The entries of the following table give the band gap and ionisation energy of 13 films with (100) faces, as computed with LAK in VASP 6.6.1. All structures entering these calculations had previously been relaxed with r2SCAN.

```
crystal          crystal structure              film  band gap (eV)  ionisation energy (eV)
AlGa2Sb2As(100)               Imm2             8.6 Å          0.889                    4.85
Si3Sn(100)                    C2/m  13.2 Å, H-capped          1.416                    4.87
In3SbAsP(100)                 Imm2            10.9 Å          0.932                    4.88
Ge(100)                   P4_32_12  14.8 Å, H-capped          1.500                    5.06
InAlN2(100)                 Pna2_1             8.6 Å          1.403                    5.43
Ga2SeS(100)                 Pmn2_1             9.3 Å          1.534                    5.47
Ag3PS4(100)                 Pmn2_1             7.5 Å          2.642                    5.98
CaSO4(100)                    Cmcm             3.5 Å          5.751                    7.50
HfSnO4(100)                   Cmmm            10.2 Å          1.748                    7.55
SnSiO4(100)                P-42_1m             9.1 Å          2.820                    7.76
MgBi2O6(100)              P4_2/mnm             9.7 Å          0.976                    8.22
GeO2(100)                   rutile             4.4 Å          3.404                    9.05
SiO2(100)                   rutile             8.4 Å          5.679                    9.16
```

The band gap ranges from 0.889 eV for AlGa2Sb2As(100) to 5.751 eV for CaSO4(100). The ionisation energy and the band gap broadly rise together. Where the ionisation energy is higher, the band gap is usually larger too. Comparing MgBi2O6(100) with Ga2SeS(100) shows a departure from the tendency: MgBi2O6(100) has the higher ionisation energy (8.22 eV versus 5.47 eV) but the smaller band gap (0.976 eV versus 1.534 eV). Comparing GeO2(100) with SiO2(100) is instructive here: their ionisation energy differs only slightly, 9.05 eV against 9.16 eV, while their band gap is clearly different, 3.404 eV against 5.679 eV.